The table below holds 13 crystals of space group P-43m that contain sulfur. Its columns give the Young's modulus, lattice parameter a and elastic constant C12. The values come from calculations with PET-OMat-S in UPET 0.3.1.

```
crystal	Young's modulus (GPa)	a (Å)	C12 (GPa)
Li3CrS4	12	5.92	4.18
Sc3BePS4	13	5.64	72.57
Li3VS4	14	5.96	2.82
Li3NbS4	16	6.09	1.83
Rb4MoS4	18	6.77	7.26
Na3CaYS4	38	6.28	29.04
Mg3Ag2S4	40	5.89	42.17
Cd4SeS3	47	6.00	43.72
Hg4SeS3	47	6.07	41.11
Y3BePS4	77	5.89	58.13
Zn4SeS3	83	5.52	52.14
Zn3BeS4	100	5.30	56.87
Be4SeS3	151	4.95	57.92
```

Rb4MoS4 has the largest lattice parameter a here, 6.77 Å. Be4SeS3 has the smallest, 4.95 Å. Crystals with a higher elastic constant C12 mostly have a smaller lattice parameter a. This is a tendency, not a strict rule. Na3CaYS4 and Li3VS4 do not fit the tendency. Na3CaYS4 has a higher elastic constant C12 (29.04 GPa, against 2.82 GPa for Li3VS4). Its lattice parameter a is larger all the same (6.28 Å, against 5.96 Å). Down one group, in the series Zn4SeS3 5.52 Å, Cd4SeS3 6.00 Å, Hg4SeS3 6.07 Å, the lattice parameter a increases steadily.